### Calculated net spin moments per atom of crystals of space group C222_1

Calculations with PBE+U in VASP provide the net spin moments per atom of the 12 crystals of space group C222_1 gathered in the table below. The mean atomic mass is listed alongside the calculated values, although it follows simply from the composition given by the formula.

| crystal | net moment per atom (μB) | mean atomic mass (u) |
|---|---|---|
| K2MnSi2O6 | 0.455 | 26 |
| K2NiGe2O6 | 0.182 | 34 |
| MnFe2Co2O8 | 0.385 | 32 |
| BaSr2V3O9 | 0.200 | 41 |
| K2MnSn2O6 | 0.455 | 42 |
| Y3VO7 | 0.000 | 39 |
| Gd3TaO7 | 1.909 | 70 |
| Cs2NiGe2O6 | 0.182 | 51 |
| Tl2CoGe2O6 | 0.273 | 64 |
| Rb2CoGe2O6 | 0.273 | 43 |
| K2MnGe2O6 | 0.455 | 34 |
| Li2CrBeO4 | 0.250 | 17 |

The largest net spin moment per atom in the table belongs to Gd3TaO7 and the smallest to Y3VO7, the two values being 1.909 μB and 0.000 μB. In this table the net spin moment per atom does not follow the mean atomic mass in any evident manner.

It should be kept in mind that such calculations say nothing about whether every one of these crystals can be made. Some exist only on paper.